## Crystals that contain niobium, calculated bulk modulus, density and elastic constant C33

The table lists bulk modulus, density and elastic constant C33 for 8 crystals that contain niobium, calculated with SevenNet-0 in SevenNet 0.13.0.

```
crystal               bulk modulus (GPa)  density (g/cm³)  C33 (GPa)
ZrNbO4 (P-4m2)                       138              6.0      182.5
ZrHfNb2O8 (P-4m2)                    145              7.1      196.3
TiNbCo6 (P4/mmm)                     190              8.6      224.0
TaNbP2 (P-3m1)                       167              8.6      246.8
Nb2C (CdI2 type)                     212              7.6      323.5
ZrHfTa2Nb2V2C8 (R3m)                 281              9.5      396.4
Ta5NbC6 (P-6)                        306             12.2      507.9
NbMoN2 (P-6m2)                       306              8.4      592.9
```

The density ranges from 6.0 g/cm³ for ZrNbO4 to 12.2 g/cm³ for Ta5NbC6. Crystals with a higher bulk modulus mostly have a higher density. Nb2C is an exception: its bulk modulus is higher than that of TaNbP2 (212 GPa against 167 GPa), yet its density is lower (7.6 g/cm³ against 8.6 g/cm³). The 3 crystals that contain tantalum have a mean density of 10.1 g/cm³, the others one of 7.5 g/cm³.